Below are 8 crystals of the CsCl type that contain beryllium. Their lattice parameter a and density come from calculations with PBE, run in VASP. Unlike the other columns, the mean atomic mass was not computed. It is simply read off from the formula.

```
crystal  a (Å)  mean atomic mass (u)  density (g/cm³)
MgBe      3.08                  16.7              1.9
BeBi      3.47                 109.0              8.7
BeS       2.90                  20.5              2.8
BeCd      3.11                  60.7              6.7
BeTe      3.34                  68.3              6.1
TaBe      3.00                  95.0             11.8
LaBe      3.59                  74.0              5.3
LiBe      2.82                   8.0              1.2
```

Sorting the rows by lattice parameter a reveals a pattern. Crystals whose lattice parameter a is larger tend to have a mean atomic mass that is higher, though not in every case. BeCd and TaBe go against this tendency. BeCd has the larger lattice parameter a of the two (3.11 Å and 3.00 Å), but its mean atomic mass of 60.7 u is lower than that of TaBe, which is 95.0 u. MgBe and BeCd have nearly the same lattice parameter a, 3.08 Å and 3.11 Å. Their values of mean atomic mass, however, differ clearly: 16.7 u against 60.7 u. For the lattice parameter a, the two ends of the range are LaBe and LiBe. LaBe sits at the top with 3.59 Å, and LiBe sits at the bottom with 2.82 Å.